### Crystals of space group C222 that contain oxygen, calculated maximum zone-centre phonon frequency without LO shift and lattice parameter b

Calculations with r2SCAN in the unnamed code gave the maximum zone-centre phonon frequency without LO shift and lattice parameter b of 10 crystals of space group C222 that contain oxygen, which are listed here.

\begin{tabular}{lrr}
\hline
crystal & max. phonon at Γ, no LO shift (cm⁻¹) & b (Å) \\
\hline
HfSi3O8 & 952 & 9.0119 \\
ZrHf2TiO8 & 836 & 10.3714 \\
TiC2O6 & 1247 & 8.9622 \\
ZrHfSi2O8 & 905 & 9.8097 \\
Zr3HfO8 & 796 & 10.6583 \\
Hf2TiO6 & 966 & 10.2590 \\
HfTi3O8 & 843 & 9.8728 \\
TiPb2O6 & 902 & 10.4018 \\
HfSn3O8 & 781 & 10.3896 \\
Zr2HfTiO8 & 820 & 10.4256 \\
\hline
\end{tabular}

In most cases, a larger lattice parameter b goes with a lower maximum zone-centre phonon frequency without LO shift. The tendency does not hold for Hf2TiO6 and ZrHfSi2O8. The lattice parameter b of Hf2TiO6 is larger, 10.2590 Å against 9.8097 Å, but its maximum zone-centre phonon frequency without LO shift, 966 cm⁻¹, is higher than that of ZrHfSi2O8, 905 cm⁻¹. The tendency also fails for TiPb2O6 relative to ZrHf2TiO8. With a larger lattice parameter b of 10.4018 Å compared with 10.3714 Å, TiPb2O6 nevertheless shows a higher maximum zone-centre phonon frequency without LO shift, 902 cm⁻¹ against 836 cm⁻¹. The largest lattice parameter b in the table belongs to Zr3HfO8, at 10.6583 Å. The smallest lattice parameter b belongs to TiC2O6, at 8.9622 Å. The lattice parameter b of HfSi3O8 (9.0119 Å) is close to that of TiC2O6 (8.9622 Å), whereas the maximum zone-centre phonon frequency without LO shift differs markedly, at 952 cm⁻¹ and 1247 cm⁻¹. Some of these crystals exist only on paper, and calculations of this type do not tell whether all of them can be made.